The table below lists the mean nearest-neighbour distance, interlayer binding energy and layer spacing of 9 sheets that contain tellurium, all calculated with PET-OMat-S+D3(BJ) in UPET.

<table>
<tr><th>crystal</th><th>form</th><th>mean nearest-neighbour distance (Å)</th><th>binding energy of the two layers (J/m²)</th><th>layer spacing (Å)</th></tr>
<tr><td>BiAsTeSe2</td><td>parallel, Te over Se</td><td>2.830</td><td>0.22</td><td>10.49</td></tr>
<tr><td>GaInTeS</td><td>turned 180°, S over Ga</td><td>2.604</td><td>0.30</td><td>8.16</td></tr>
<tr><td>Al2TeSe</td><td>turned 180°, Se over Te</td><td>2.553</td><td>0.19</td><td>8.92</td></tr>
<tr><td>ZnSnTe2</td><td>turned 180°, Te over Te</td><td>2.711</td><td>0.23</td><td>8.95</td></tr>
<tr><td>WTeSe</td><td>parallel, Te over a hollow</td><td>2.606</td><td>0.57</td><td>6.65</td></tr>
<tr><td>InSbTeSe2</td><td>parallel, Te over a deeper Se</td><td>2.847</td><td>0.39</td><td>9.48</td></tr>
<tr><td>WTeS</td><td>turned 180°, S over W</td><td>2.525</td><td>0.60</td><td>6.47</td></tr>
<tr><td>GaTe</td><td>parallel, Te over a hollow</td><td>2.564</td><td>0.30</td><td>8.21</td></tr>
<tr><td>Bi2Te3</td><td>parallel, Te over a deeper Te</td><td>3.095</td><td>0.39</td><td>10.20</td></tr>
</table>

In most cases, the crystal with the larger layer spacing also has the larger mean nearest-neighbour distance. Compare Al2TeSe with WTeSe. Although Al2TeSe has the larger layer spacing of the two (8.92 Å against 6.65 Å), its mean nearest-neighbour distance of 2.553 Å is smaller than the 2.606 Å of WTeSe.